Using CP2K at the PBE+D4 level, we obtained the ionisation energy, minimum direct gap and mean nearest-neighbour distance of 9 films that contain phosphorus, as listed below.

| crystal | crystal structure | film | ionisation energy (eV) | minimum direct gap (eV) | mean nearest-neighbour distance (Å) |
|---|---|---|---|---|---|
| In5P3N2(110) | – | 10 Å, N at the surface | 4.8 | 0.22 | 2.35 |
| In5Sb2P3(110) | – | 10 Å, Sb at the surface | 4.1 | 0.34 | 2.58 |
| In3SbP2(010) | Imm2 | 13.1 Å | 4.6 | 0.43 | 2.60 |
| Cd2AsP(010) | – | 8 Å, P at the surface | 4.6 | 0.68 | 2.47 |
| In5As2P3(110) | – | 10 Å, As at the surface | 4.7 | 0.92 | 2.55 |
| InP(110) | – | 10 Å, P at the surface | 5.1 | 1.09 | 2.54 |
| BP(11-20) | wurtzite | 8.0 Å | 5.8 | 1.69 | 1.90 |
| P3N5(100) | Imm2 | 5.2 Å | 6.9 | 1.75 | 1.58 |
| GaP(110) | zinc blende | 11.5 Å | 5.3 | 1.78 | 2.34 |

- There is a clear tendency for the ionisation energy to be lower in crystals whose mean nearest-neighbour distance is larger.
- One departure from this trend involves In5As2P3(110) and Cd2AsP(010): although the mean nearest-neighbour distance of In5As2P3(110) is larger (2.55 Å versus 2.47 Å), its ionisation energy, 4.7 eV, is higher than that of Cd2AsP(010), 4.6 eV.
- In3SbP2(010) shows the largest mean nearest-neighbour distance in the set, 2.60 Å, and P3N5(100) the smallest, 1.58 Å.